The table below gives the refractive index at 193 nm, reflectance at 589 nm, extinction coefficient at 589 nm and extinction coefficient at 193 nm of 6 crystals that contain magnesium, calculated with r2SCAN (shifted to the r2SCANh gap) in VASP 6.6.1.

| crystal | refractive index at 193 nm | reflectance at 589 nm (%) | extinction coefficient at 589 nm | extinction coefficient at 193 nm |
|---|---|---|---|---|
| MgP4 (P2_1/c) | 2.6 | 29.0 | 0.09 | 2.518 |
| Mg2AsP7 (P1) | 2.5 | 29.8 | 0.13 | 2.584 |
| MgAs2P2 (P2_1/c) | 2.2 | 32.1 | 0.22 | 2.666 |
| MgAs3P (Pc) | 1.9 | 34.2 | 0.33 | 2.745 |
| MgPbP2 (I-42d) | 1.7 | 40.6 | 0.85 | 2.434 |
| MgAs4 (P2_1/c) | 1.7 | 35.6 | 0.44 | 2.618 |

The ranking by extinction coefficient at 589 nm carries over to reflectance at 589 nm without a single change. Of all the crystals listed, MgPbP2 has the highest extinction coefficient at 589 nm (0.85) and MgP4 the lowest (0.09).